## Longitudinal speed of sound, mean nearest-neighbour distance and Debye temperature in a set of crystals of two elements

The following table holds calculated values. It gives the longitudinal speed of sound, mean nearest-neighbour distance and Debye temperature for 12 crystals of two elements. The calculations used PBEsol in GPAW 26.7.0. Unlike the other columns, the mean atomic mass does not come from the calculations. It is read off the formula.

| crystal | structure | longitudinal speed of sound (km/s) | mean nearest-neighbour distance (Å) | elastic Debye temperature (K) | mean atomic mass (u) |
|---|---|---|---|---|---|
| ZnPt | P4/mmm | 4.41 | 2.6525 | 302.2 | 130 |
| TiP | rock salt | 7.83 | 2.4690 | 603.2 | 39 |
| Li3Pd | I4/mmm | 3.81 | 2.6840 | 235.7 | 32 |
| ZnTe | zinc blende | 3.81 | 2.6238 | 225.9 | 96 |
| GeO2 | P3_221 | 4.01 | 1.7692 | 321.6 | 35 |
| Si3Ge5 | P-43m | 5.95 | 2.4150 | 420.9 | 56 |
| Li3Cu | Cu3Au type | 4.36 | 2.7685 | 310.0 | 21 |
| ScN | P6_3/mmc | 8.47 | 2.1317 | 617.9 | 29 |
| SiGe3 | P-4m2 | 5.63 | 2.4241 | 396.1 | 61 |
| NiAs | NiAs type | 5.30 | 2.4209 | 355.2 | 67 |
| WN | WC type | 6.33 | 2.1814 | 518.4 | 99 |
| ScSe | NiAs type | 5.55 | 2.7115 | 384.6 | 62 |

The highest Debye temperature belongs to ScN. The lowest Debye temperature belongs to ZnTe. Crystals with a higher Debye temperature mostly have a higher longitudinal speed of sound as well. GeO2 and ZnPt go against this tendency. The Debye temperature of GeO2 is higher, at 321.6 K against 302.2 K. Yet its longitudinal speed of sound is lower, at 4.01 km/s against 4.41 km/s.